Computed volume per atom, lattice parameter c and minimum direct gap for crystals with the rutile structure

Below are the volume per atom, lattice parameter c and minimum direct gap for 6 crystals with the rutile structure. I computed every value with PBE+U in VASP.

```
crystal,volume per atom (Å³),c (Å),minimum direct gap (eV)
MgF2,11.28,3.084,6.85
ZnF2,11.61,3.114,4.63
CoF2,12.05,3.203,3.42
MnF2,13.65,3.336,3.69
CdF2,16.14,3.565,2.88
CaF2,16.34,3.581,6.76
```

I get the smallest volume per atom for MgF2 (11.28 Å³) and the largest volume per atom for CaF2 (16.34 Å³). Ordering the table by the lattice parameter c also orders it by the volume per atom, row for row.